### A table of outward shift of the neighbours, defect formation energy and maximum atomic spin moment for zinc vacancies

For 13 zinc vacancies, the outward shift of the neighbours, defect formation energy and maximum atomic spin moment were calculated with PBE. The calculations were done in VASP. The table shows the results.

```
crystal     crystal structure                                      defect  mean outward shift of neighbours (Å)  defect formation energy (eV)  max. spin moment of an atom (μB)
ZnIn2O4                spinel                Zn vacancy, cell of 27 atoms                                 0.184                         6.139                              0.36
ZnAl2O4                spinel                Zn vacancy, cell of 27 atoms                                 0.095                         6.091                              0.36
ZnSnO3                    R-3                Zn vacancy, cell of 39 atoms                                 0.128                         5.943                              0.16
MgZn2O3                Cmc2_1  Zn vacancy (site 1 of 2), cell of 23 atoms                                 0.192                         5.623                              0.35
MgZn3O4                   R3m  Zn vacancy (site 3 of 3), cell of 31 atoms                                 0.174                         5.373                              0.34
Mg5Zn2O7                 C2/m                Zn vacancy, cell of 27 atoms                                 0.118                         4.615                              0.26
Mg3Zn2O5                 C2/m                Zn vacancy, cell of 29 atoms                                 0.132                         4.432                              0.20
ZnAl2Se4                  I-4                Zn vacancy, cell of 34 atoms                                -0.086                         3.279                              0.22
MgZnTe2                  P3m1  Zn vacancy (site 2 of 2), cell of 31 atoms                                -0.065                         2.509                              0.02
Zn2CdTe3                 P3m1  Zn vacancy (site 2 of 2), cell of 23 atoms                                -0.126                         2.221                              0.00
Na2MnZnSb2              P-4m2                Zn vacancy, cell of 23 atoms                                -0.056                         1.293                              3.70
MnZn3                  P4/mmm  Zn vacancy (site 2 of 2), cell of 31 atoms                                -0.039                         1.010                              3.06
Mn2ZnSe4               spinel                Zn vacancy, cell of 27 atoms                                -0.002                         0.903                              3.71
```

In most cases, a larger outward shift of the neighbours goes with a higher defect formation energy. Comparing the Zn vacancy in Mn2ZnSe4 and the Zn vacancy in ZnAl2Se4 shows an exception. The outward shift of the neighbours is larger for the Zn vacancy in Mn2ZnSe4 (-0.002 Å) than for the Zn vacancy in ZnAl2Se4 (-0.086 Å). The defect formation energy, however, is lower for the Zn vacancy in Mn2ZnSe4 (0.903 eV) than for the Zn vacancy in ZnAl2Se4 (3.279 eV). The Zn vacancy in MgZn3O4 and the Zn vacancy in ZnAl2O4 also do not follow the tendency. Of the two, the Zn vacancy in MgZn3O4 has the larger outward shift of the neighbours, 0.174 Å compared with 0.095 Å. Its defect formation energy, however, is lower. It is 5.373 eV for the Zn vacancy in MgZn3O4 and 6.091 eV for the Zn vacancy in ZnAl2O4. Of all crystals in the table, the Zn vacancy in ZnIn2O4 has the highest defect formation energy, at 6.139 eV. The Zn vacancy in Mn2ZnSe4 has the lowest defect formation energy, at 0.903 eV. I split the table into two groups. The 7 crystals that contain oxygen have a mean defect formation energy of 5.459 eV. For the rest, the mean is 1.869 eV.

All defects here carry no charge. The energies refer to atoms exchanged with the pure elements.